Calculated values of lattice parameter a and Debye temperature for crystals of space group R3m that contain germanium

We calculated the lattice parameter a and Debye temperature of 8 crystals of space group R3m that contain germanium with Tersoff, using LAMMPS, and collect the results in the table below.

```
crystal  a (Å)  elastic Debye temperature (K)
Si13Ge   3.852                            549
Si9Ge    3.857                            540
Si11Ge3  3.875                            505
Si7Ge3   3.888                            485
Si9Ge5   3.897                            476
Si5Ge9   3.941                            427
Si3Ge7   3.951                            419
SiGe9    3.984                            394
```

Of all entries, the Debye temperature is highest for Si13Ge, at 549 K, and lowest for SiGe9, at 394 K. Without exception, ordering the crystals by Debye temperature reverses their order by lattice parameter a.